Here 16 point defects in crystals that contain carbon appear with their maximum shift of a host atom and defect formation energy, each computed with PET-OMat-S using UPET 0.3.1.

| crystal | crystal structure | defect | max. shift of a host atom (Å) | defect formation energy (eV) |
|---|---|---|---|---|
| HfTaC2 | R-3m | Ta-on-Hf antisite, cell of 28 atoms | 0.03 | 0.9 |
| NbSiC2 | P6_3mc | H interstitial, cell of 33 atoms | 0.04 | -0.2 |
| CrMo3C2N2 | P-6m2 | N-on-C antisite, cell of 32 atoms | 0.04 | -1.0 |
| ZrNb3C4 | R-3m | Nb vacancy (site 2 of 2), cell of 31 atoms | 0.06 | 4.6 |
| Hf3TiC4 | R-3m | Hf vacancy (site 1 of 2), cell of 31 atoms | 0.10 | 9.1 |
| HfTa2NbC4 | C2/m | Ta vacancy, cell of 31 atoms | 0.10 | 4.7 |
| Sc2BC2 | I4/mmm | B-on-C antisite, −0.75% biaxial strain in the (001) plane, cell of 25 atoms | 0.12 | 1.2 |
| YNbC2 | R-3m | Nb-on-Y antisite, cell of 28 atoms | 0.14 | -0.1 |
| Si4SnC5 | R3m | Sn-on-Si antisite (site 3 of 4), cell of 40 atoms | 0.21 | 2.6 |
| Nb2SnC | P6_3/mmc | C interstitial, cell of 33 atoms | 0.22 | 3.2 |
| Mo2BC | R-3m | B interstitial, cell of 29 atoms | 0.30 | 0.4 |
| Ru4Ge3C | R3 | Ru vacancy (site 1 of 2), cell of 31 atoms | 0.32 | 0.8 |
| Si5Ge2C3 | Cm | Si-on-C antisite (site 1 of 3), cell of 30 atoms | 0.41 | 1.4 |
| Si5SnC6 | Cm | C interstitial, cell of 25 atoms | 0.59 | 5.1 |
| TiSiC2 | P6_3mc | Ti interstitial, cell of 33 atoms | 1.09 | 0.4 |
| NbSi3C4 | P3m1 | Nb interstitial, cell of 33 atoms | 1.44 | 4.6 |

The N-on-C antisite in CrMo3C2N2 shows the lowest defect formation energy, -1.0 eV, and the Hf vacancy in Hf3TiC4 the highest, 9.1 eV. Across these crystals, the defect formation energy does not follow the maximum shift of a host atom in any clear way. The defect energies are for neutral defects, with atoms exchanged with the pure elements.